Calculations with PET-OMAD-S in UPET were made for 11 crystals of four elements, and the maximum zone-centre phonon frequency without LO shift, Debye temperature and elastic constant C44 obtained from them are listed below.

| crystal | structure | max. phonon at Γ, no LO shift (cm⁻¹) | elastic Debye temperature (K) | C44 (GPa) |
|---|---|---|---|---|
| Mg2Cd4Te3Se3 | P3m1 | 282.74 | 172 | 11 |
| BaSrIN | R3m | 325.40 | 214 | 20 |
| Zn3Be2Te3Se2 | R3m | 532.82 | 268 | 25 |
| Al2GaSbAs2 | P3m1 | 354.53 | 307 | 29 |
| Zn3Be3Se5S | P3m1 | 541.00 | 350 | 32 |
| NbAl7Rh3W | P312 | 377.91 | 401 | 59 |
| Ta2V2CN | P3m1 | 670.75 | 416 | 65 |
| Y2Al2GaN5 | R3m | 781.68 | 446 | 21 |
| ZrTaV2N4 | R-3m | 587.69 | 530 | 182 |
| HfNbCN | P4/mmm | 594.03 | 553 | 120 |
| YSc2AlN4 | R3m | 672.89 | 753 | 122 |

The values of the Debye temperature spanned the range between Mg2Cd4Te3Se3, with 172 K, and YSc2AlN4, with 753 K. Where the Debye temperature was higher, the maximum zone-centre phonon frequency without LO shift was mostly higher too. This did not hold for ZrTaV2N4 and Ta2V2CN. The Debye temperature of ZrTaV2N4 was higher (530 K against 416 K), while its maximum zone-centre phonon frequency without LO shift was lower (587.69 cm⁻¹ against 670.75 cm⁻¹). Crystals that contain selenium, of which there were 3, had a mean Debye temperature of 263 K, compared with 452 K for all others.